Table of quasiparticle mass enhancement and maximum instantaneous d-shell moment for crystals that contain nitrogen

The table lists the quasiparticle mass enhancement and maximum instantaneous d-shell moment of 13 crystals that contain nitrogen, calculated with PBEsol+DMFT in w2dynamics. These calculations use structures that had already been relaxed with r2SCAN. DMFT describes the paramagnet at 600 K. The mean atomic mass in the table is fixed by the formula of each crystal, so no calculation is needed for it.

<table>
<tr><th>crystal</th><th>mean atomic mass (u)</th><th>mass enhancement</th><th>max. instantaneous moment of a d shell (μB)</th></tr>
<tr><td>V8N (P4_2/mnm)</td><td>46.8</td><td>1.35</td><td>1.91</td></tr>
<tr><td>Zr2HfTiN2 (Amm2)</td><td>72.8</td><td>1.06</td><td>1.50</td></tr>
<tr><td>ZrNbN2 (P4/mmm)</td><td>53.0</td><td>1.11</td><td>1.61</td></tr>
<tr><td>TiN (rock salt)</td><td>30.9</td><td>1.18</td><td>1.43</td></tr>
<tr><td>Mo2AsN (Pmm2)</td><td>70.2</td><td>1.15</td><td>1.77</td></tr>
<tr><td>Ti2N (I4_1/amd)</td><td>36.6</td><td>1.20</td><td>1.56</td></tr>
<tr><td>TiGa3N4 (Pm-3m)</td><td>39.1</td><td>1.46</td><td>1.39</td></tr>
<tr><td>TiAl3N4 (Pm-3m)</td><td>23.1</td><td>1.34</td><td>1.45</td></tr>
<tr><td>Ta2NbVN4 (Pmm2)</td><td>70.2</td><td>1.12</td><td>1.68</td></tr>
<tr><td>Zr2Ta2VN5 (P-6m2)</td><td>66.5</td><td>1.04</td><td>1.70</td></tr>
<tr><td>VMoN2 (P-6m2)</td><td>43.7</td><td>1.19</td><td>1.70</td></tr>
<tr><td>VN (WC type)</td><td>32.5</td><td>1.23</td><td>1.67</td></tr>
<tr><td>HfNbN2 (Pmm2)</td><td>74.9</td><td>1.08</td><td>1.58</td></tr>
</table>

The quasiparticle mass enhancement mostly runs against the mean atomic mass: crystals with a higher mean atomic mass generally show a smaller quasiparticle mass enhancement. Not every pair follows the tendency. V8N has the higher mean atomic mass (46.8 u, compared with 30.9 u for TiN), yet its quasiparticle mass enhancement is larger (1.35, compared with 1.18).

The largest quasiparticle mass enhancement belongs to TiGa3N4, at 1.46. The smallest quasiparticle mass enhancement belongs to Zr2Ta2VN5, at 1.04. Among the crystals, 3 contain zirconium. Their mean quasiparticle mass enhancement is 1.07, while the other crystals have a mean of 1.23.